Films with (11-20) faces that contain nitrogen: band gap, electron affinity and ionisation energy

The table lists the band gap, electron affinity and ionisation energy of 10 films with (11-20) faces that contain nitrogen, all calculated with HSE06@PBE in GPAW. All structures here are relaxed beforehand with LDA.

| crystal | crystal structure | film | band gap (eV) | electron affinity (eV) | ionisation energy (eV) |
|---|---|---|---|---|---|
| NaCNO(11-20) | R3m | 3.5 Å | 6.23 | 1.3 | 7.58 |
| SrHfN2(11-20) | R-3m | 6.6 Å | 1.90 | 1.5 | 3.37 |
| BN(11-20) | wurtzite | 7.7 Å | 5.44 | 2.0 | 7.46 |
| Y2Ga5In3N10(11-20) | – | 8 Å, Y at the surface | 2.30 | 2.1 | 4.42 |
| GaAlN2(11-20) | P3m1 | 6.2 Å | 3.60 | 3.1 | 6.67 |
| Zr2SN2(11-20) | P6_3/mmc | 7.1 Å | 2.69 | 3.5 | 6.22 |
| ZnSiN2(11-20) | R3m | 9.1 Å | 2.58 | 3.7 | 6.30 |
| Al2Ga2In2As5N(11-20) | – | 8 Å, N at the surface | 1.55 | 3.9 | 5.45 |
| B2PN(11-20) | R3m | 8.6 Å | 1.09 | 4.1 | 5.17 |
| GaInN2(11-20) | – | 8 Å, In at the surface | 1.78 | 4.3 | 6.07 |

The band gap and the electron affinity mostly move in opposite directions in this table. The tendency fails for GaAlN2(11-20) against SrHfN2(11-20): the band gap of GaAlN2(11-20) is larger (3.60 eV versus 1.90 eV), and still its electron affinity is larger (3.1 eV versus 1.5 eV). Another exception appears when we compare Zr2SN2(11-20) with Y2Ga5In3N10(11-20). Although Zr2SN2(11-20) shows the larger band gap (2.69 eV against 2.30 eV for Y2Ga5In3N10(11-20)), its electron affinity is larger, with 3.5 eV against 2.1 eV. The electron affinity ranges from 1.3 eV for NaCNO(11-20) to 4.3 eV for GaInN2(11-20).